For each of 10 crystals of three elements, the following table gives the maximum zone-centre phonon frequency without LO shift, minimum optical phonon frequency and formation energy as calculated with N12 in VASP 6.6.1.

```
crystal           max. phonon at Γ, no LO shift (cm⁻¹)  min. optical phonon at Γ (cm⁻¹)  formation energy (eV/atom)
BeCu3Te4 (P-43m)                                 499.1                             60.6                     -0.0327
InCuSe2 (I-42d)                                  204.9                             61.5                     -0.3831
MgHgTe2 (I-42d)                                  250.0                             28.9                     -0.3895
As2SeO2 (I4/mmm)                                 441.1                           -213.7                     -0.4754
MgHgS2 (R-3m)                                    380.7                             80.7                     -0.6239
MgZnS2 (R-3m)                                    466.7                             81.8                     -0.7359
Sb2SeO2 (I4/mmm)                                 406.9                            -86.4                     -0.8931
BeCu3O4 (P-43m)                                  762.7                             77.6                     -0.9256
BaZn3O4 (Cmmm)                                   598.7                            -67.4                     -1.5066
MgSiO3 (R3c)                                     849.3                            276.5                     -2.6648
```

With 849.3 cm⁻¹, MgSiO3 shows the highest maximum zone-centre phonon frequency without LO shift in the table, while the lowest maximum zone-centre phonon frequency without LO shift, 204.9 cm⁻¹, belongs to InCuSe2. Moving to entries with a higher formation energy, one usually finds that the maximum zone-centre phonon frequency without LO shift is lower. One deviation concerns BeCu3Te4 and MgHgS2, where the formation energy is higher for BeCu3Te4 (-0.0327 eV/atom, compared with -0.6239 eV/atom for MgHgS2) but the maximum zone-centre phonon frequency without LO shift of BeCu3Te4 (499.1 cm⁻¹) is higher than that of MgHgS2 (380.7 cm⁻¹). The 5 crystals that contain oxygen have a mean maximum zone-centre phonon frequency without LO shift of 611.7 cm⁻¹, compared with 360.3 cm⁻¹ for the rest. A negative frequency in the phonon table stands for an imaginary mode. Where one occurs, the structure is not stable in the form considered.